Surface energy and work function of films with (010) faces

Each row of the table belongs to one of 13 films with (010) faces and shows its surface energy and work function, as SIESTA calculates them with LDA.

| crystal | crystal structure | film | surface energy (J/m²) | work function (eV) |
|---|---|---|---|---|
| Ir5Ru(010) | C2/m | 12.1 Å | 4.089 | 4.641 |
| VNi2(010) | Immm | 8.8 Å | 3.715 | 4.496 |
| TaV2W3(010) | Cmmm | 8.9 Å | 3.344 | 4.712 |
| ZrHf3O8(010) | Cmmm | 3.5 Å | 2.338 | 5.921 |
| NiPdSi2(010) | Pmn2_1 | 10.9 Å | 2.156 | 4.843 |
| Zr3CN2(010) | Immm | 9.3 Å | 1.861 | 2.626 |
| AlCu(010) | C2/m | 8.0 Å | 1.715 | 4.732 |
| Cu2AgSn(010) | P2_1/m | 8.7 Å | 1.255 | 4.746 |
| TiNbO4(010) | Cmmm | 13.4 Å | 0.857 | 4.600 |
| TiVO4(010) | Cmmm | 6.4 Å | 0.651 | 5.318 |
| ZnNiS4(010) | P2_1/c | 5.7 Å | 0.583 | 5.179 |
| Cu2GeSe3(010) | Imm2 | 11.9 Å | 0.539 | 4.904 |
| Li2RuSb2(010) | Cmcm | 7.0 Å | 0.249 | 3.959 |

The smallest work function belongs to Zr3CN2(010) (2.626 eV), the largest work function to ZrHf3O8(010) (5.921 eV). The data give no clear link between the surface energy and the work function. The mean work function is 5.280 eV among the 3 crystals that contain oxygen, compared with 4.484 eV among the others. Although the work function of NiPdSi2(010) (4.843 eV) almost equals that of Cu2GeSe3(010) (4.904 eV), their surface energies differ clearly: 2.156 J/m² against 0.539 J/m².